Ionisation energy, minimum direct gap and electron affinity for a set of films that contain indium

For each of 20 films that contain indium the table gives ionisation energy, minimum direct gap and electron affinity from HSE06@PBE calculations run in GPAW. The calculations use structures relaxed previously with PBE.

| crystal | crystal structure | film | ionisation energy (eV) | minimum direct gap (eV) | electron affinity (eV) |
|---|---|---|---|---|---|
| Ga2InN3(100) | Cmc2_1 | 15.0 Å | 6.8 | 2.091 | 4.745 |
| Ga3In2P5(010) | Cm | 8.0 Å | 5.7 | 2.191 | 3.724 |
| InAlSb2(11-20) | R3m | 6.8 Å | 5.0 | 0.881 | 4.395 |
| Ga5InAs3P3(10-10) | P31m | 6.0 Å | 5.9 | 2.099 | 4.274 |
| Ga2InAsP2(100) | Imm2 | 4.0 Å | 5.8 | 2.524 | 3.337 |
| AlIn4P5(100) | I-4 | 18.5 Å | 4.7 | 1.713 | 3.111 |
| AlInP2(11-20) | R3m | 4.1 Å | 6.2 | 2.896 | 3.400 |
| In2AsP(10-10) | – | 8 Å, P at the surface | 5.6 | 1.480 | 4.163 |
| In3AsP2(100) | I-4m2 | 4.3 Å | 5.6 | 2.303 | 3.318 |
| InHO2(100) | Pmn2_1 | 13.3 Å | 7.8 | 3.117 | 4.704 |
| AlInSbN3(100) | – | 10 Å, Sb at the surface | 5.6 | 2.657 | 2.976 |
| Ga2InP3(110) | Cmc2_1 | 7.8 Å | 5.9 | 2.546 | 3.418 |
| GaInAsP(010) | Pmc2_1 | 7.2 Å | 5.2 | 1.757 | 3.587 |
| In2Si2O7(110) | C2/m | 15.7 Å | 8.6 | 4.080 | 4.733 |
| AlGaInAs3(010) | Cm | 8.3 Å | 5.5 | 1.839 | 3.612 |
| InAlN2(11-20) | R3m | 6.7 Å | 6.1 | 2.090 | 4.172 |
| Al2Ga2InAs5(010) | Cm | 8.2 Å | 5.5 | 1.927 | 3.728 |
| Al2InN3(11-20) | P3m1 | 6.5 Å | 6.2 | 2.250 | 3.922 |
| AlGaIn2N4(11-20) | P3m1 | 5.1 Å | 6.0 | 1.545 | 4.496 |
| AlGa2InO6(100) | – | 12 Å, In at the surface | 7.8 | 3.816 | 3.989 |

Crystals with a higher ionisation energy tend to have a larger minimum direct gap. Not every pair fits. Although the ionisation energy of Ga2InN3(100) is higher than that of AlInSbN3(100) (6.8 eV, 5.6 eV), its minimum direct gap, 2.091 eV, is smaller than the 2.657 eV of AlInSbN3(100). If the table is split, the 3 crystals that contain oxygen come to a mean minimum direct gap of 3.671 eV, the rest to 2.046 eV. The minimum direct gap ranges from 0.881 eV for InAlSb2(11-20) to 4.080 eV for In2Si2O7(110).